# Volume per atom, band gap, formation energy and density for a set of crystals that contain caesium

Listed below are the volume per atom, band gap, formation energy and density of 10 crystals that contain caesium. None of the values is taken from experiment: each was calculated with r2SCAN, with VASP 6.6.1 used for the runs.

```
crystal                     volume per atom (Å³)  band gap (eV)  formation energy (eV/atom)  density (g/cm³)
CsSb (P6_3/mmc)                           75.013          0.000                        0.53              2.8
Cs2LiVS4 (Fddd)                           31.253          1.887                       -1.43              3.0
Cs3P2Cl9 (P-3m1)                          30.135          2.336                       -1.42              3.1
Cs2ZrCl6 (Fm-3m)                          32.013          4.105                       -2.32              3.3
Cs2Al2As2O7 (Imm2)                        18.896          4.044                       -2.36              3.9
CsRb3As4O8 (Pm)                           20.572          4.247                       -1.67              4.1
Cs2SnPbBr6 (Fm-3m)                        40.699          1.311                       -1.53              4.4
Cs3SbAsI9 (P3m1)                          45.520          1.629                       -1.14              4.5
Cs3Bi2AsF18 (P-3)                         17.976          3.594                       -2.49              4.7
CsNbSe3 (cubic perovskite)                27.483          0.000                       -0.97              5.6
```

The largest volume per atom in the table is found for CsSb, at 75.013 Å³, and the smallest volume per atom for Cs3Bi2AsF18, at 17.976 Å³. Crystals with a larger volume per atom are generally found to have a higher formation energy as well, although the trend is not followed in every case. If Cs2SnPbBr6 is compared with CsNbSe3, the tendency is seen to be reversed. The volume per atom of Cs2SnPbBr6 (40.699 Å³) is larger than that of CsNbSe3 (27.483 Å³), whereas its formation energy (-1.53 eV/atom) is lower than that of CsNbSe3 (-0.97 eV/atom).

Calculations of this kind do not show whether all of these crystals can be made, and some of them exist only on paper.